The following table gives the density of states near the Fermi level and defect formation energy for 14 point defects in crystals that contain cobalt. The values are results of PBEsol calculations run in GPAW.

\begin{tabular}{lrrrr}
\hline
crystal & crystal structure & defect & DOS within 0.4 eV of the Fermi level (states/eV per atom) & defect formation energy (eV) \\
\hline
TaNbCo4 & F-43m & Nb vacancy, cell of 23 atoms & 1.426 & 2.79 \\
ScZrCo4 & F-43m & Sc-on-Co antisite, cell of 24 atoms & 1.199 & 1.63 \\
MgTiCo6C2 & P4/mmm & Ti-on-Co antisite (site 1 of 3), cell of 40 atoms & 0.734 & 1.07 \\
TiAlCo2 & P4/mmm & Al-on-Ti antisite, cell of 32 atoms & 0.664 & -0.52 \\
LiCoAs & P4/nmm & As-on-Li antisite, cell of 24 atoms & 0.627 & 1.74 \\
Co3Si2SeS & R3m & Si-on-S antisite, cell of 28 atoms & 0.512 & 0.83 \\
Al5Co & P2/m & Al vacancy (next to 10 Al and 2 Co), cell of 35 atoms & 0.437 & 0.73 \\
AlCo & CsCl type & Al vacancy, cell of 31 atoms & 0.427 & 3.38 \\
Al5Co2 & P6\_3/mmc & Co interstitial, cell of 29 atoms & 0.389 & 0.63 \\
Co3NiSi3Ge & R3 & Si vacancy, cell of 31 atoms & 0.374 & 1.39 \\
CoNiSi4 & R-3m & Ni-on-Si antisite (10-fold site), cell of 24 atoms & 0.349 & 1.16 \\
Co3PdSi4 & R3 & Co-on-Pd antisite, cell of 32 atoms & 0.336 & -1.06 \\
CoSi2 & R-3m & Si-on-Co antisite, −2.25\% biaxial strain in the (111) plane, cell of 24 atoms & 0.250 & 0.98 \\
Co3NiSi8 & Cmmm & Si-on-Co antisite (site 2 of 2), cell of 24 atoms & 0.232 & 3.03 \\
\hline
\end{tabular}

The density of states near the Fermi level ranges from 0.232 states/eV per atom for the Si-on-Co antisite in Co3NiSi8 to 1.426 states/eV per atom for the Nb vacancy in TaNbCo4. Comparing the columns for density of states near the Fermi level and defect formation energy reveals no consistent trend.

The defect energies are given for neutral defects, with atoms exchanged with the pure elements.